Entries: 7 crystals that contain gallium. Columns: band gaps, as calculated with optB88-vdW in SIESTA. These calculations use structures previously relaxed with LDA. The mean atomic mass follows directly from the formula and is not a calculated value.

```
crystal,structure,band gap (eV),mean atomic mass (u)
Al3GaO6,R3,5.186,24.67
Sc3GaO6,R3,4.420,30.06
GaBP2,R3m,0.451,35.62
GaIn3O6,R3,1.532,51.02
GaAlAs2,Cm,1.293,61.64
YTi2Ga4,I4/mmm,0.000,66.22
GaAuTe2,P3m1,0.000,130.47
```

The 3 crystals that contain oxygen have a mean band gap of 3.713 eV. The others average 0.436 eV. Crystals with a larger band gap mostly have a lower mean atomic mass. GaIn3O6 and GaBP2 run against this: GaIn3O6 has the larger band gap (1.532 eV against 0.451 eV), yet its mean atomic mass is higher, 51.02 u against 35.62 u.